Crystals of two elements: band gaps

We calculated the band gaps for 11 crystals of two elements, using PBE+D3(BJ) in VASP, and collected the results in the table that follows. All crystal structures had been relaxed with PBE before these calculations were run. We didn't calculate the mean atomic mass. You can read it off the chemical formula.

| crystal | structure | mean atomic mass (u) | band gap (eV) |
|---|---|---|---|
| CaF2 | Pmc2_1 | 26 | 6.257 |
| SiO2 | C222_1 | 20 | 5.434 |
| ZnSe2 | Pa-3 | 74 | 0.724 |
| AlN | zinc blende | 20 | 3.302 |
| In5Bi3 | R3m | 150 | 0.000 |
| Ge3N4 | P6_3/m | 39 | 1.863 |
| ZnO | wurtzite | 41 | 0.727 |
| Ag2Te | F-43m | 114 | 0.000 |
| CaF2 | rutile | 26 | 6.742 |
| Al2O3 | R-3c | 20 | 5.846 |
| CdS | zinc blende | 72 | 1.032 |

If you sort by mean atomic mass, the band gaps tend to drop as you go, so a higher mean atomic mass mostly goes with a smaller band gap. Compare CaF2 (Pmc2_1) with AlN. The mean atomic mass is higher for CaF2 (Pmc2_1) (26 u against 20 u), but the band gap of CaF2 (Pmc2_1) is larger (6.257 eV against 3.302 eV).